Point defects in crystals that contain aluminium compared by outward shift of the neighbours and maximum shift of a host atom

For 15 point defects in crystals that contain aluminium, the outward shift of the neighbours and maximum shift of a host atom were calculated with PET-OMat-S in UPET. The results are listed in the table below.

```
crystal     crystal structure                                               defect  mean outward shift of neighbours (Å)  max. shift of a host atom (Å)
AlGaAsN                  P3m1                  As-on-Ga antisite, cell of 36 atoms                                  0.41                           0.41
AlGa2N3                P6_3mc                         Al vacancy, cell of 47 atoms                                  0.22                           0.24
HgAl2Se4               spinel                  Hg-on-Al antisite, cell of 28 atoms                                  0.19                           0.25
ZrHfAl4C5                 R3m           Al vacancy (site 1 of 4), cell of 32 atoms                                  0.14                           0.15
Al2Cu            antifluorite                  Al-on-Cu antisite, cell of 24 atoms                                  0.11                           0.11
Al2CuAgO4               P-6m2                  Cu-on-Al antisite, cell of 32 atoms                                  0.08                           0.09
GaAlP2                  P-4m2    Al-on-Ga antisite (site 1 of 2), cell of 24 atoms                                  0.00                           0.00
Al7GaP2N6                  Cm            N vacancy (site 5 of 6), cell of 31 atoms                                 -0.01                           0.17
Al7Cu                    Cmmm  Cu-on-Al antisite (next to 12 Al), cell of 32 atoms                                 -0.04                           0.06
Al2CoIr                P4/mmm                         Co vacancy, cell of 31 atoms                                 -0.05                           0.05
Al2CoRh                P4/mmm                         Co vacancy, cell of 31 atoms                                 -0.05                           0.05
Al2Ga3InP6                 R3           Al vacancy (site 1 of 2), cell of 23 atoms                                 -0.11                           0.13
Al7As3P4                  R3m            P vacancy (site 2 of 4), cell of 41 atoms                                 -0.13                           0.35
AlGa2SbAs2               Imm2          Ga vacancy (next to 4 As), cell of 29 atoms                                 -0.19                           0.22
Al6Sb5As                   Pm           Sb vacancy (site 2 of 5), cell of 23 atoms                                 -0.20                           0.43
```

Sorted by outward shift of the neighbours, the crystals show no systematic order in maximum shift of a host atom.